# Crystals of space group R-3: band gap and density

Using the unnamed code with r2SCAN, the band gap and density were calculated for 14 crystals of space group R-3, and the results are collected below. Not all of the crystals considered here are necessarily obtainable, as calculations of this kind cannot show this. Some exist only as computed structures.

```
crystal    band gap (eV)  density (g/cm³)
Al2O3               6.89            3.796
MoSnH2O6            2.08            5.886
Mo6SbS8             0.00            5.715
MoSiH2O6            1.62            4.927
Zr3CN               0.00            6.651
LiNbO3              4.43            4.409
Bi2S3               1.25            5.801
Sr3TeO6             4.11            5.386
KNbO3               4.42            3.933
MoGeH2O6            1.80            5.552
NaBiO3              1.72            6.490
CrFeO3              0.89            5.260
La2MnGaO6           0.00            6.945
ZnSnF6              4.65            4.659
```

Along MoSiH2O6 1.62 eV, MoGeH2O6 1.80 eV, MoSnH2O6 2.08 eV, the band gap rises consistently as the varying element descends its group. In general, the band gap is smaller where the density is higher, although the trend is not strict. MoSnH2O6 and CrFeO3 run against this tendency. The density of MoSnH2O6 is higher (5.886 g/cm³ against 5.260 g/cm³), yet its band gap is larger (2.08 eV against 0.89 eV). A further exception concerns NaBiO3 and Mo6SbS8. NaBiO3 has the higher density (6.490 g/cm³ against 5.715 g/cm³), yet its band gap (1.72 eV) is larger than that of Mo6SbS8 (0.00 eV).